The density, Young's modulus and elastic constant C33 of 11 crystals that contain nickel were computed with PBE in CP2K. The table collects the results.

```
crystal    structure  density (g/cm³)  Young's modulus (GPa)  C33 (GPa)
Ni3SnPbS2       R-3m            7.470                  70.82      77.53
CoNi3Sn4          R3            8.700                  18.94     106.78
GaCd2Ni3      P4/mmm            8.962                 110.36     142.59
Al2NiCu       P4/mmm            5.748                 159.48     167.19
NiPdSi4         R-3m            5.123                  64.87     168.91
Ni2SeS         P-6m2            6.510                  37.95     179.85
Hf2NiRu      Heusler           12.893                 136.89     217.08
YNi2Si2       I4/mmm            5.778                 183.83     221.97
NiPtSiGe        P4mm           10.283                 135.11     291.89
NiW           P4/mmm           15.061                 274.76     344.46
NiPtRu2         P4mm           13.895                 356.85     366.69
```

At 366.69 GPa, the elastic constant C33 of NiPtRu2 is the highest in the set. The elastic constant C33 of Ni3SnPbS2 is the lowest, at 77.53 GPa. Where the Young's modulus is higher, the elastic constant C33 is usually higher too. GaCd2Ni3 and Ni2SeS go against this tendency. The Young's modulus of GaCd2Ni3 is higher (110.36 GPa against 37.95 GPa), yet its elastic constant C33 is lower (142.59 GPa against 179.85 GPa).